The table lists 11 crystals of four elements. For each one it gives the effective electron mass and mean nearest-neighbour distance. All values were calculated with PBE in Quantum ESPRESSO.

| crystal | electron mass (mₑ) | mean nearest-neighbour distance (Å) |
|---|---|---|
| AlGa2InO6 (R3) | 0.233 | 1.9501 |
| Li2TaSbO6 (R-3) | 0.637 | 1.9787 |
| YAl10InN12 (P-1) | 0.511 | 2.0076 |
| Sr2SbPO6 (Fm-3m) | 0.393 | 2.0149 |
| GaInBi2O6 (R3) | 0.466 | 2.1246 |
| NaPb2IO6 (Fm-3m) | 0.760 | 2.1419 |
| Sr2ZrTiO6 (Fm-3m) | 0.621 | 2.1598 |
| Ba2ZrSnO6 (Fm-3m) | 0.455 | 2.2734 |
| YSc2In2N5 (R3m) | 0.562 | 2.3160 |
| BaCaSeO (P4/mmm) | 0.401 | 2.8306 |
| CsPbBr2Cl (P4/mmm) | 0.232 | 3.1743 |

The effective electron mass ranges from 0.232 mₑ for CsPbBr2Cl up to 0.760 mₑ for NaPb2IO6. There is no obvious pattern between the effective electron mass and the mean nearest-neighbour distance in these data.